Listed here are 15 zinc-doped crystals together with their distance to the site's neighbours, substitution energy, change in volume per atom and maximum gap near the Fermi level, each value having been calculated at the r2SCAN level in VASP.

```
crystal     crystal structure                      defect  mean distance to neighbours (Å)  substitution energy (eV)  change in volume (%)  max. gap near the Fermi level (eV)
NaBiF4                   R-3m  Zn-doped, cell of 24 atoms                            2.295                     2.135                 -5.89                               5.234
ScAl2GaO6                  R3  Zn-doped, cell of 40 atoms                            2.087                     6.113                  1.57                               5.021
Al4InAs2P3               Imm2  Zn-doped, cell of 30 atoms                            2.397                     1.618                 -0.14                               1.657
Al2InP3                  P3m1  Zn-doped, cell of 24 atoms                            2.383                     1.534                 -0.40                               1.645
Ga2InP3                  P3m1  Zn-doped, cell of 24 atoms                            2.378                     0.943                 -0.38                               1.500
Al5As3P2                  R3m  Zn-doped, cell of 30 atoms                            2.424                     1.460                 -0.19                               1.432
GaAlAs2                  P3m1  Zn-doped, cell of 36 atoms                            2.448                     1.295                 -0.18                               1.164
Ga6As5P                  P3m1  Zn-doped, cell of 36 atoms                            2.416                     0.756                 -0.30                               1.117
CdS                 rock salt  Zn-doped, cell of 32 atoms                            2.667                     0.257                 -0.57                               0.717
Al3BAs2P2                P3m1  Zn-doped, cell of 32 atoms                            2.296                    -0.892                  2.46                               0.631
CdAs2                  I4_122  Zn-doped, cell of 24 atoms                            2.578                     0.076                 -2.11                               0.603
Ga2InAs2P                P3m1  Zn-doped, cell of 24 atoms                            2.404                     0.199                 -2.60                               0.574
In2AsP                    R3m  Zn-doped, cell of 28 atoms                            2.439                     0.735                 -1.84                               0.551
Cd2HgTe3                   Pm  Zn-doped, cell of 24 atoms                            2.688                     0.079                 -1.71                               0.503
GaIn5N6                  P31m  Zn-doped, cell of 36 atoms                            2.090                     1.615                 -1.23                               0.386
```

As a rule, those crystals whose maximum gap near the Fermi level is larger also have a substitution energy that is higher. An exception is Zn-doped CdS compared with Zn-doped GaIn5N6. Its maximum gap near the Fermi level is larger: 0.717 eV versus 0.386 eV. Its substitution energy is lower: 0.257 eV versus 1.615 eV. At the upper end of the range of maximum gaps near the Fermi level stands Zn-doped NaBiF4 with 5.234 eV, and at the lower end Zn-doped GaIn5N6 with 0.386 eV.

The energies listed refer to neutral defects and to exchange of atoms with the pure elements.